Results for crystals of space group R-3m: density of states near the Fermi level, band gap and volume per atom

Calculations with BEEF-vdW in VASP 6.6.1 provide the density of states near the Fermi level, band gap and volume per atom of 7 crystals of space group R-3m, which are set out in the table below.

| crystal | DOS within 0.2 eV of the Fermi level (states/eV per atom) | band gap (eV) | volume per atom (Å³) |
|---|---|---|---|
| Ti4C3O | 0.4 | 0.0 | 10.243 |
| CoPtO2 | 0.2 | 0.0 | 10.757 |
| Hf4C3O | 0.3 | 0.0 | 12.506 |
| Zr4C3O | 0.3 | 0.0 | 13.017 |
| BaZrN2 | 0.1 | 0.0 | 16.171 |
| ScInTe2 | 0.2 | 0.0 | 32.352 |
| Bi | 0.1 | 0.0 | 38.849 |

The largest volume per atom in the table is found for Bi, namely 38.849 Å³, and the smallest for Ti4C3O, namely 10.243 Å³. On the whole, crystals with a higher density of states near the Fermi level tend to have a smaller volume per atom, although the tendency is not without exceptions.

An exception can be seen in Zr4C3O compared with CoPtO2, since Zr4C3O has a higher density of states near the Fermi level (0.3 states/eV per atom as opposed to 0.2 states/eV per atom) but a larger volume per atom (13.017 Å³ as opposed to 10.757 Å³). No uniform trend in the volume per atom is found along Ti4C3O 10.243 Å³, Zr4C3O 13.017 Å³, Hf4C3O 12.506 Å³, even though only one element is exchanged for the next one down its group. Averaging the volume per atom separately gives 11.631 Å³ for the 4 crystals that contain oxygen and 29.124 Å³ for the rest of the table.